### Density and volume per atom of crystals of space group P3m1

This memo covers 17 crystals of space group P3m1. Their density and volume per atom come from LDA calculations run in VASP 6.6.1 and are given in the table that follows.

<table>
<tr><th>crystal</th><th>density (g/cm³)</th><th>volume per atom (Å³)</th></tr>
<tr><td>Ga2InSbAs2</td><td>5.636</td><td>25.8</td></tr>
<tr><td>Al2Ga4Sb3As3</td><td>5.089</td><td>25.1</td></tr>
<tr><td>MgCdSeS</td><td>4.168</td><td>24.7</td></tr>
<tr><td>CdSiAs2</td><td>5.074</td><td>23.8</td></tr>
<tr><td>GaAuSeS</td><td>6.934</td><td>22.6</td></tr>
<tr><td>Nb2W2Se7S</td><td>7.924</td><td>19.9</td></tr>
<tr><td>La3ScO6</td><td>6.452</td><td>14.4</td></tr>
<tr><td>TaWC2</td><td>12.405</td><td>13.0</td></tr>
<tr><td>Ni2PtIrSi2</td><td>12.192</td><td>12.7</td></tr>
<tr><td>ScGa2N3</td><td>5.223</td><td>12.0</td></tr>
<tr><td>ScAlN2</td><td>3.462</td><td>12.0</td></tr>
<tr><td>Al2InN3</td><td>4.935</td><td>11.8</td></tr>
<tr><td>Ta3Co8Mo</td><td>13.060</td><td>11.8</td></tr>
<tr><td>Zr2Cr2SiC3</td><td>6.301</td><td>11.5</td></tr>
<tr><td>HfNbMo2N4</td><td>10.542</td><td>10.2</td></tr>
<tr><td>HfTaAlN3</td><td>11.853</td><td>10.0</td></tr>
<tr><td>B2AsN</td><td>4.836</td><td>9.5</td></tr>
</table>

Of the crystals listed, Ta3Co8Mo has the highest density (13.060 g/cm³) and ScAlN2 has the lowest density (3.462 g/cm³). Comparing the volume per atom column with the density column, we find no clear pattern between the two. For reference, the density of a crystal equals its mean atomic mass over its volume per atom. If the mass is in u and the volume in Å³, a factor of 1.6605 converts the result to g/cm³.